Table of change in volume per atom and distance to the site's neighbours for point defects in crystals that contain sulfur

Calculated change in volume per atom and distance to the site's neighbours are given here for 14 point defects in crystals that contain sulfur. The method is LDA, and the program is SIESTA.

\begin{tabular}{lrrrr}
\hline
crystal & crystal structure & defect & change in volume (\%) & mean distance to neighbours (Å) \\
\hline
CdZnS2 & P3m1 & 12.5\% I & 6.80 & 2.936 \\
Ni3Sn2S2 & R-3m & 12.5\% As & -1.42 & 2.639 \\
PtSnS4 & P2/m & 25\% As, −2.25\% biaxial strain in the (001) plane & 2.68 & 2.692 \\
TaMoSeS3 & P3m1 & 8.33\% As & 0.16 & 2.531 \\
Ge4Se3S & Pm & 16.7\% Bi & 4.59 & 2.869 \\
ZrHf3S8 & C2/m & 6.25\% Br & 0.79 & 2.725 \\
CdHgTeS & R3m & Al-doped, cell of 28 atoms & -0.61 & 2.524 \\
Zn3CdSe2S2 & P3m1 & 16.7\% In & 4.88 & 2.712 \\
YBi2SbS6 & Cm & 8.33\% Br & 2.82 & 3.057 \\
TiSn3Se2S6 & Cm & As-doped, cell of 24 atoms & -0.04 & 2.744 \\
GaS & P6\_3/mmc & 6.25\% C & -2.25 & 1.958 \\
ReSeS & P-1 & 8.33\% Cl & 0.10 & 2.523 \\
In5AgS8 & F-43m & 20\% Zn & -3.91 & 2.506 \\
TaMoS4 & P-6m2 & 25\% As, −1.2\% biaxial strain in the (0001) plane & 5.12 & 2.769 \\
\hline
\end{tabular}

Crystals with a larger distance to the site's neighbours mostly have a larger change in volume per atom as well. The rule has exceptions. The tendency fails for Ni3Sn2S2 with 12.5% As and ReSeS with 8.33% Cl. The distance to the site's neighbours is 2.639 Å for Ni3Sn2S2 with 12.5% As and 2.523 Å for ReSeS with 8.33% Cl. The change in volume per atom is −1.42 % for Ni3Sn2S2 with 12.5% As and 0.10 % for ReSeS with 8.33% Cl, so that of Ni3Sn2S2 with 12.5% As is smaller. Compare As-doped TiSn3Se2S6 and TaMoS4 with 25% As. Their distance to the site's neighbours is almost equal: 2.744 Å and 2.769 Å. Their change in volume per atom is not: −0.04 % and 5.12 %. The change in volume per atom is largest for CdZnS2 with 12.5% I (6.80 %). It is smallest for In5AgS8 with 20% Zn (−3.91 %). The 3 crystals that contain cadmium have a mean change in volume per atom of 3.69 %. For the others the mean is 0.79 %.